### Crystals of two elements and their calculated density and volume per atom

For 8 crystals of two elements, the density and volume per atom were calculated with PBE, using the unnamed code, and the results are collected in the table.

| crystal | structure | density (g/cm³) | volume per atom (Å³) |
|---|---|---|---|
| Ta3Mo | P-4m2 | 15.1 | 17.57 |
| NbAs | WC type | 7.8 | 17.77 |
| In2W | I4/mmm | 11.4 | 20.11 |
| TiSn2 | I4/mmm | 7.3 | 21.50 |
| PtSe | zinc blende | 9.8 | 23.12 |
| Y3Ge | Cu3Au type | 5.4 | 25.87 |
| Ba3N2 | Pm-3m | 4.9 | 29.76 |
| K2Os | antifluorite | 3.6 | 41.20 |

As a rule, where the density is higher, the volume per atom is smaller. Compare In2W with NbAs: although In2W has the higher density, 11.4 g/cm³ as opposed to 7.8 g/cm³, its volume per atom (20.11 Å³) is larger than that of NbAs (17.77 Å³). Why is In2W denser than NbAs when its volume per atom is larger? Its atoms are heavier on average, at 137.8 u against 83.9 u. Of all crystals in the table, K2Os has the largest volume per atom, at 41.20 Å³, and Ta3Mo the smallest, at 17.57 Å³.